Calculated values of the mean nearest-neighbour distances are given below for 13 crystals that contain gallium. They were obtained with PET-OMat-S, using UPET 0.3.1. No calculation enters the mean atomic mass, which is fixed by the formula of each crystal.

| crystal | structure | mean atomic mass (u) | mean nearest-neighbour distance (Å) |
|---|---|---|---|
| GaAuSeS | R3m | 94.4 | 2.64 |
| AlGaIn2Se4S2 | P1 | 70.6 | 2.51 |
| AlGa5As6 | C222 | 68.8 | 2.49 |
| Ga2Cu | P4/mmm | 67.7 | 2.56 |
| Al2GaIn3As3P3 | Cm | 65.5 | 2.45 |
| GaFe2P | P2_1 | 53.1 | 2.25 |
| AlGaAsP | R3m | 50.7 | 2.41 |
| Ga6P5N | P31m | 48.9 | 2.21 |
| Al3Ga2In3N8 | Cm | 42.3 | 1.96 |
| AlGaIn2O6 | P-6m2 | 42.2 | 1.98 |
| Ga3InO6 | Cm | 42.0 | 1.93 |
| Al2Ga2P3N | I-42m | 37.5 | 2.14 |
| Ga3AlN4 | Cm | 36.5 | 1.94 |

A tendency is seen for the mean atomic mass to increase with the mean nearest-neighbour distance: crystals with a larger mean nearest-neighbour distance mostly show a higher mean atomic mass. Comparison of Al2Ga2P3N with Al3Ga2In3N8 shows a departure from this pattern. The mean nearest-neighbour distance of Al2Ga2P3N is larger (2.14 Å compared with 1.96 Å), whereas its mean atomic mass is lower (37.5 u compared with 42.3 u). Among the crystals listed, GaAuSeS has the largest mean nearest-neighbour distance, at 2.64 Å, whereas the smallest mean nearest-neighbour distance, 1.93 Å, belongs to Ga3InO6.

Some of these crystals exist only on paper, and calculations of this kind do not show which of them can be made.